# Table of effective electron mass and minimum direct gap for crystals that contain magnesium

For 12 crystals that contain magnesium, the effective electron mass and minimum direct gap were calculated with PBE+D3 using SIESTA. The values are given below. The structures used were not relaxed with the present method but had been relaxed earlier with PBEsol.

```
crystal      structure  electron mass (mₑ)  minimum direct gap (eV)
Mg3Al2O6           R3m               0.352                      3.7
Mg5ZnO6           C2/m               0.328                      3.8
MgZnO2            P3m1               0.268                      1.8
Mg2SiSnN4          I-4               0.255                      2.6
Mg2ZnCdO4        P-4m2               0.248                      1.5
MgGa4CdO8        F-43m               0.243                      2.4
MgZn4S5            R3m               0.192                      2.6
MgZn2CdO4         P3m1               0.182                      0.6
MgHg2PbS4         P3m1               0.165                      0.8
Mg2Cd2HgS5         R3m               0.156                      1.2
MgCd4Se4S         Imm2               0.108                      1.1
MgZn2Cd2Te5       Imm2               0.101                      1.3
```

In terms of effective electron mass, Mg3Al2O6 comes out on top with 0.352 mₑ, and MgZn2Cd2Te5 at the bottom with 0.101 mₑ. Effective electron mass and minimum direct gap follow each other loosely: the crystals with a larger effective electron mass are mostly those with a larger minimum direct gap. Exceptions exist, such as MgZn2CdO4 compared with MgZn2Cd2Te5. The effective electron mass of MgZn2CdO4 (0.182 mₑ) is larger than that of MgZn2Cd2Te5 (0.101 mₑ), but its minimum direct gap (0.6 eV) is smaller than 1.3 eV. The 6 crystals that contain oxygen have a mean effective electron mass of 0.270 mₑ. For the remaining crystals it is 0.163 mₑ.